## Crystals of space group Fm-3m: lattice parameter a and formation energy

Listed here are 7 crystals of space group Fm-3m, each with its lattice parameter a and formation energy as calculated in the unnamed plane-wave code at the HSE06 level.

| crystal | a (Å) | formation energy (eV/atom) |
|---|---|---|
| CaZrF6 | 8.5470 | -4.03 |
| Ba2TaAsO6 | 8.2737 | -2.49 |
| CaTiF6 | 8.2552 | -3.83 |
| CaSnF6 | 8.4493 | -3.21 |
| CaHfF6 | 8.5337 | -4.05 |
| KBaHf2O6 | 8.3315 | -2.92 |
| NiCu7 | 7.2122 | 0.03 |

The lattice parameter a and the formation energy broadly move in opposite directions here, with a larger lattice parameter a typically paired with a lower formation energy. KBaHf2O6 and CaTiF6 break the pattern: KBaHf2O6 has the larger lattice parameter a of the two (8.3315 Å versus 8.2552 Å), and still its formation energy (-2.92 eV/atom) is higher than that of CaTiF6 (-3.83 eV/atom).

For the 4 crystals that contain calcium, the lattice parameter a averages 8.4463 Å, whereas the other crystals come to 7.9391 Å on average. Of all the crystals in the table, CaZrF6 has the largest lattice parameter a at 8.5470 Å, while NiCu7 has the smallest at 7.2122 Å. No steady trend appears in the series CaTiF6 8.2552 Å, CaZrF6 8.5470 Å, CaHfF6 8.5337 Å: as one element is exchanged for the next one down its group, the lattice parameter a changes direction along the way.